# The maximum gap near the Fermi level and maximum atomic spin moment of point defects in crystals that contain potassium

The following table contains the maximum gap near the Fermi level and maximum atomic spin moment of 6 point defects in crystals that contain potassium. None of the values are measured. They were obtained from calculations with WC in SIESTA. The atomic positions and cell shapes were optimized in advance with another method, PBEsol.

| crystal | crystal structure | defect | max. gap near the Fermi level (eV) | max. spin moment of an atom (μB) |
|---|---|---|---|---|
| K2MnF4 | I4/mmm | F vacancy (6-fold site), cell of 27 atoms | 0.73 | 4.778 |
| K6MnO4 | P6_3mc | Mn vacancy, cell of 43 atoms | 0.28 | 4.023 |
| K2PtF6 | P-3m1 | F interstitial, cell of 28 atoms | 2.07 | 0.425 |
| RbKTiCl6 | F-43m | Sb-doped, cell of 36 atoms | 1.22 | 0.197 |
| K9Te3H2F | P-3m1 | Cl-doped, cell of 30 atoms | 2.06 | 0.196 |
| K2S | antifluorite | K vacancy, cell of 23 atoms | 2.61 | 0.182 |

Of all the entries, the Mn vacancy in K6MnO4 shows the smallest maximum gap near the Fermi level and the K vacancy in K2S the largest, with values of 0.28 eV and 2.61 eV respectively. As a rule, though not without exceptions, the crystals whose maximum atomic spin moment is larger are those whose maximum gap near the Fermi level is smaller. The comparison of the F vacancy in K2MnF4 with the Mn vacancy in K6MnO4 runs against this pattern. Although the F vacancy in K2MnF4 has a larger maximum atomic spin moment (4.778 μB versus 4.023 μB), its maximum gap near the Fermi level of 0.73 eV is larger than that of the Mn vacancy in K6MnO4 (0.28 eV).